## Work function and density of states near the Fermi level of films with (010) faces

For 12 films with (010) faces we calculated work function and density of states near the Fermi level with PBE, using SIESTA 5.4.2, and collected the results in the table. These calculations start from structures that had already been relaxed with PBEsol.

```
crystal,crystal structure,film,work function (eV),DOS within 0.2 eV of the Fermi level (states/eV per atom)
CoPtSi2(010),Pmc2_1,5.9 Å,4.54,0.5
Sr2LiGe3(010),Pnnm,5.9 Å,2.00,0.2
PdSe2(010),Pa-3,6.4 Å,5.03,0.3
NiPtSiGe(010),Pmc2_1,17.7 Å,4.50,0.4
LaPt2SiGe(010),Pmm2,6.5 Å,3.80,0.7
WMoSi4(010),Cmmm,3.9 Å,4.36,1.1
TiIrSi2(010),P2_1/m,8.0 Å,4.60,0.6
MgScGe2(010),Amm2,8.1 Å,3.65,0.6
IrWO4(010),Cmmm,6.7 Å,5.36,0.8
NbPt2(010),Immm,9.9 Å,4.42,0.8
ScCoSi(010),Pnma,4.0 Å,2.99,0.9
Ta4V(010),Fmmm,6.9 Å,4.32,1.3
```

No crystal here exceeds the work function of IrWO4(010), which is 5.36 eV, and none falls below that of Sr2LiGe3(010), which is 2.00 eV. For these crystals, the work function and the density of states near the Fermi level show no evident connection. Averaged over the 4 crystals that contain germanium, the work function is 3.49 eV, against 4.45 eV for the rest.